## Crystals of two elements: Debye temperature, mean nearest-neighbour distance and minimum direct gap

For 10 crystals of two elements, we calculated the Debye temperature, mean nearest-neighbour distance and minimum direct gap with TPSS as implemented in VASP.

```
crystal    structure  elastic Debye temperature (K)  mean nearest-neighbour distance (Å)  minimum direct gap (eV)
AlN        NiAs type                           1087                               2.0460                      5.1
GaP      zinc blende                            433                               2.3739                      1.9
AlP      zinc blende                            549                               2.3776                      3.5
AlAs     zinc blende                            388                               2.4714                      2.2
GaAs     zinc blende                            329                               2.4740                      0.4
InP      zinc blende                            288                               2.5766                      0.6
CdSe     zinc blende                            180                               2.6852                      0.7
AlSb     zinc blende                            285                               2.6881                      1.6
BaCl2       fluorite                            196                               3.1838                      6.0
KI         rock salt                            123                               3.6174                      4.2
```

- AlN shows the highest Debye temperature, 1087 K. At the other end, KI has the lowest Debye temperature, 123 K.
- On the whole, the Debye temperature and the mean nearest-neighbour distance move in opposite directions, with a higher Debye temperature mostly matching a smaller mean nearest-neighbour distance.
- A departure from this pattern appears for AlP and GaP. The Debye temperature is higher for AlP (549 K) than for GaP (433 K), yet the mean nearest-neighbour distance is larger for AlP (2.3776 Å) than for GaP (2.3739 Å).
- Separating the 4 crystals that contain aluminium from the rest gives mean Debye temperature values of 577 K and 258 K, respectively.